Band gap and cohesive energy of crystals of two elements

Table lists 9 crystals of two elements with band gap and cohesive energy, calculated with PBEsol in the unnamed plane-wave code. Mean atomic mass is not a calculated result. It follows from the formula.

```
crystal        mean atomic mass (u)  band gap (eV)  cohesive energy (eV/atom)
InAs (Fm-3m)                   94.9           0.00                       3.13
SnCl (P6_3mc)                  77.1           0.00                       3.17
PbTe (Pnma)                   167.4           0.00                       3.41
Be5Au (F-43m)                  40.3           0.00                       4.06
WSe2 (P-6m2)                  113.9           1.23                       5.65
MoP (P-6m2)                    63.5           0.00                       6.28
TiO2 (P2_1/c)                  26.6           2.25                       7.32
BN (R3m)                       12.4           4.21                       7.38
Ta2O5 (Pbam)                   63.1           2.17                       7.85
```

- Where the band gap is larger, the cohesive energy is mostly higher too.
- Counterexample: band gap of WSe2 is larger than that of MoP (1.23 eV, 0.00 eV), yet the cohesive energy of WSe2 is lower (5.65 eV/atom, 6.28 eV/atom).
- Ta2O5 has the highest cohesive energy in the table, 7.85 eV/atom. InAs has the lowest, 3.13 eV/atom.

Measured band gaps are usually larger than those from PBEsol.